# Mean nearest-neighbour distance and density of crystals that contain aluminium

Listed here are 13 crystals that contain aluminium together with their mean nearest-neighbour distance and density, each obtained from an LDA calculation in VASP.

| crystal | structure | mean nearest-neighbour distance (Å) | density (g/cm³) |
|---|---|---|---|
| AlSe | rock salt | 2.6850 | 4.54 |
| AlInCu2Te4 | I-4 | 2.5708 | 5.88 |
| Al7Pd3 | Im-3m | 2.5351 | 5.21 |
| Al2In8SbAs3P6 | Pm | 2.5140 | 4.90 |
| AlIn7As2P6 | Pm | 2.4904 | 4.88 |
| TiNbAlC | P-6m2 | 2.2926 | 5.43 |
| AlB3P4 | P-43m | 2.0397 | 2.82 |
| YAlN2 | I4_1/amd | 2.0296 | 5.20 |
| YAlO3 | cubic perovskite | 1.9742 | 5.61 |
| LuAl2BiO6 | P4/mmm | 1.9728 | 8.99 |
| Sc3Al3In5BN12 | P31m | 1.9122 | 5.33 |
| TaNbAl2O8 | I-4m2 | 1.7697 | 6.07 |
| AlB5N6 | P31m | 1.5783 | 3.55 |

Within this table there is no discernible connection between the mean nearest-neighbour distance and the density. A near match in mean nearest-neighbour distance (1.9742 Å for YAlO3, 1.9728 Å for LuAl2BiO6) does not carry over to the density, which is 5.61 g/cm³ for YAlO3 and 8.99 g/cm³ for LuAl2BiO6.